Below are 18 crystals that contain phosphorus with their mean nearest-neighbour distance and density of states near the Fermi level, as calculated in Quantum ESPRESSO with rev-vdW-DF2.

| crystal | mean nearest-neighbour distance (Å) | DOS within 0.2 eV of the Fermi level (states/eV per atom) |
|---|---|---|
| NbPI (P-6m2) | 2.65 | 0.922 |
| NbWP2Br2 (P-6m2) | 2.56 | 0.726 |
| W4PCl (P4mm) | 2.67 | 0.686 |
| CrPC (R-3m) | 2.06 | 0.671 |
| TaBiP2Cl2 (P-6m2) | 2.79 | 0.585 |
| NbPC (R-3m) | 2.28 | 0.511 |
| TaWMoP3 (R3) | 2.48 | 0.500 |
| B2PN (P3m1) | 1.71 | 0.348 |
| B2PN (P-3m1) | 1.93 | 0.286 |
| BSbP2 (P-3m1) | 2.13 | 0.273 |
| AlPN2 (Pmma) | 1.75 | 0.254 |
| CdGePCl (P3m1) | 2.64 | 0.249 |
| SnPbPF (Amm2) | 2.64 | 0.241 |
| Cd2Si2P3I3 (Cm) | 2.60 | 0.217 |
| CdSnPCl (P3m1) | 2.77 | 0.191 |
| SnP (R3m) | 2.56 | 0.088 |
| GeP (R-3m) | 2.36 | 0.079 |
| GeP (R3m) | 2.36 | 0.073 |

There is no clear pattern linking the density of states near the Fermi level to the mean nearest-neighbour distance in this table. Of all crystals in the table, TaBiP2Cl2 has the largest mean nearest-neighbour distance (2.79 Å) and B2PN (P3m1) the smallest mean nearest-neighbour distance (1.71 Å).